Sheets that contain selenium, with calculated electron affinity, band gap and ionisation energy

Calculations with r2SCAN in GPAW 26.7.0 gave the electron affinity, band gap and ionisation energy of 7 sheets that contain selenium, which are collected in the table. Structural relaxation had been carried out earlier with PBE+D3(BJ), not with the method of these calculations.

```json
[
  {"crystal": "Hf3Te2SeS3", "form": "2 layers", "electron affinity (eV)": 4.8, "band gap (eV)": 0.3, "ionisation energy (eV)": 5.09},
  {"crystal": "HfSe2", "form": "parallel, Se over a deeper Se", "electron affinity (eV)": 5.0, "band gap (eV)": 0.7, "ionisation energy (eV)": 5.78},
  {"crystal": "MoSe2", "form": "turned 180°, Se over a hollow", "electron affinity (eV)": 4.0, "band gap (eV)": 1.3, "ionisation energy (eV)": 5.28},
  {"crystal": "GaSe", "form": "turned 180°, Se over a hollow", "electron affinity (eV)": 3.8, "band gap (eV)": 2.0, "ionisation energy (eV)": 5.71},
  {"crystal": "InSe", "form": "parallel, Se over Se", "electron affinity (eV)": 4.4, "band gap (eV)": 1.6, "ionisation energy (eV)": 6.03},
  {"crystal": "Bi2Te2Se", "form": "turned 180°, Te over Te", "electron affinity (eV)": 4.4, "band gap (eV)": 1.0, "ionisation energy (eV)": 5.37},
  {"crystal": "PtSe2", "form": "parallel, Se over a deeper Se", "electron affinity (eV)": 4.7, "band gap (eV)": 0.4, "ionisation energy (eV)": 5.04}
]
```

The electron affinity ranges from 3.8 eV for GaSe to 5.0 eV for HfSe2. The data indicate that a smaller electron affinity is usually found alongside a larger band gap. HfSe2 and Hf3Te2SeS3 do not follow the tendency. The band gap is 0.7 eV for HfSe2 and 0.3 eV for Hf3Te2SeS3, so larger for HfSe2, while the electron affinity of HfSe2 (5.0 eV) is larger than that of Hf3Te2SeS3 (4.8 eV).